The table lists the mean nearest-neighbour distance and work function of 12 sheets that contain tellurium, as calculated with PBEsol in SIESTA 5.4.2.

| crystal | mean nearest-neighbour distance (Å) | work function (eV) |
|---|---|---|
| MnTe | 2.567 | 4.103 |
| Hf2Sn2Te4Se3S | 2.704 | 5.566 |
| FeTe | 2.557 | 4.380 |
| NiTe | 2.513 | 4.310 |
| NiTe2 | 2.561 | 4.452 |
| HfSnTe2SeS | 2.694 | 5.580 |
| TaWTe4 | 2.756 | 5.036 |
| MoTeS | 2.525 | 4.381 |
| HfTeS | 2.643 | 4.971 |
| SnTeS | 2.733 | 5.187 |
| ZrTe2 | 2.895 | 4.958 |
| W4Te7S | 2.693 | 4.344 |

When the crystals are compared by work function, those with the larger values are mostly found to have a larger mean nearest-neighbour distance too. An exception is found for HfSnTe2SeS and ZrTe2: the work function of HfSnTe2SeS is larger (5.580 eV against 4.958 eV), yet its mean nearest-neighbour distance is smaller (2.694 Å against 2.895 Å). For ZrTe2, a mean nearest-neighbour distance of 2.895 Å is calculated, which is the largest in the table. The smallest mean nearest-neighbour distance is that of NiTe, 2.513 Å.